**Density of states near the Fermi level, net spin moment per atom and degree of spin polarisation near the Fermi level of crystals that contain aluminium**

Here we look at 9 crystals that contain aluminium. For each of them the table gives the density of states near the Fermi level, net spin moment per atom and degree of spin polarisation near the Fermi level, calculated with revTPSS in VASP. The crystal structures were relaxed beforehand with PBEsol, a different method from the one used for these values.

```
crystal       structure  DOS within 0.2 eV of the Fermi level (states/eV per atom)  net moment per atom (μB)  degree of spin polarisation (%)
Al5CoCuIrRu2         Pm                                                      0.286                     0.031                              0.9
Al5CoNi2CuIr         Pm                                                      0.348                     0.035                              2.5
La2AlRuO6          I4/m                                                      0.408                     0.100                             93.3
Cr4AlSnC2         P-6m2                                                      0.881                     0.142                             14.8
Al3Co              R-3m                                                      0.460                     0.152                             22.6
AlNi6Au          P4/mmm                                                      1.024                     0.268                             50.8
AlNi6Pt          P4/mmm                                                      1.323                     0.291                             58.9
AlNi6Pd          P4/mmm                                                      1.161                     0.310                             58.5
AlCo               P3m1                                                      0.879                     0.631                             48.5
```

The density of states near the Fermi level ranges from 0.286 states/eV per atom for Al5CoCuIrRu2 to 1.323 states/eV per atom for AlNi6Pt. If we compare the density of states near the Fermi level with the net spin moment per atom, we see a general tendency for a higher density of states near the Fermi level to come with a larger net spin moment per atom. The tendency is not without exceptions. Compare AlNi6Au with AlCo: the density of states near the Fermi level of AlNi6Au, 1.024 states/eV per atom, is higher than the 0.879 states/eV per atom of AlCo, and yet the net spin moment per atom of AlNi6Au, 0.268 μB, is smaller than that of AlCo, 0.631 μB. The mean density of states near the Fermi level is 0.493 states/eV per atom for the 4 crystals that contain cobalt, and 0.959 states/eV per atom for those that do not.